## Crystals of space group Cmc2_1 that contain oxygen: volume per atom, band gap on the k-point mesh, maximum atomic spin moment and formation energy from calculations

What you see in the table are the volume per atom, band gap on the k-point mesh, maximum atomic spin moment and formation energy of 10 crystals of space group Cmc2_1 that contain oxygen, calculated with PBE+U using VASP 6.6.1. Gaps under 0.1 eV are given as zero.

```json
[
  {"crystal": "SrGd2Nb2O9", "volume per atom (Å³)": 14.22, "gap on the k-point mesh (eV)": 2.58, "max. spin moment of an atom (μB)": 6.8, "formation energy (eV/atom)": -3.448},
  {"crystal": "NaFeAgO2", "volume per atom (Å³)": 13.74, "gap on the k-point mesh (eV)": 0.00, "max. spin moment of an atom (μB)": 3.8, "formation energy (eV/atom)": -1.118},
  {"crystal": "Lu2YFe3O9", "volume per atom (Å³)": 12.40, "gap on the k-point mesh (eV)": 1.77, "max. spin moment of an atom (μB)": 4.3, "formation energy (eV/atom)": -2.917},
  {"crystal": "NaNiAgO2", "volume per atom (Å³)": 12.43, "gap on the k-point mesh (eV)": 0.62, "max. spin moment of an atom (μB)": 0.0, "formation energy (eV/atom)": -0.887},
  {"crystal": "Cr3FeO6", "volume per atom (Å³)": 10.26, "gap on the k-point mesh (eV)": 1.66, "max. spin moment of an atom (μB)": 4.2, "formation energy (eV/atom)": -2.000},
  {"crystal": "BaNb2V2O9", "volume per atom (Å³)": 15.67, "gap on the k-point mesh (eV)": 1.14, "max. spin moment of an atom (μB)": 1.9, "formation energy (eV/atom)": -2.876},
  {"crystal": "BaInCo4O7", "volume per atom (Å³)": 13.49, "gap on the k-point mesh (eV)": 0.43, "max. spin moment of an atom (μB)": 2.9, "formation energy (eV/atom)": -1.723},
  {"crystal": "BaMn4InO7", "volume per atom (Å³)": 14.55, "gap on the k-point mesh (eV)": 0.00, "max. spin moment of an atom (μB)": 4.5, "formation energy (eV/atom)": -2.095},
  {"crystal": "SrGd2Ta2O9", "volume per atom (Å³)": 14.10, "gap on the k-point mesh (eV)": 2.56, "max. spin moment of an atom (μB)": 6.8, "formation energy (eV/atom)": -3.608},
  {"crystal": "Rb2LiVO4", "volume per atom (Å³)": 17.86, "gap on the k-point mesh (eV)": 3.98, "max. spin moment of an atom (μB)": 0.0, "formation energy (eV/atom)": -2.380}
]
```

Of all the crystals here, NaNiAgO2 has the highest formation energy, at −0.887 eV/atom, and SrGd2Ta2O9 has the lowest, at −3.608 eV/atom. The formation energy and the band gap on the k-point mesh mostly pull in opposite directions here. Where the formation energy is higher, the band gap on the k-point mesh is usually smaller. Not every pair fits. For NaNiAgO2 the formation energy is −0.887 eV/atom and for BaMn4InO7 it is −2.095 eV/atom, so NaNiAgO2 is ahead there. Its band gap on the k-point mesh, however, is larger: 0.62 eV for NaNiAgO2, 0.00 eV for BaMn4InO7.

Keep in mind that a calculation of this kind cannot show whether each of these crystals can actually be made. Some of them exist only on paper.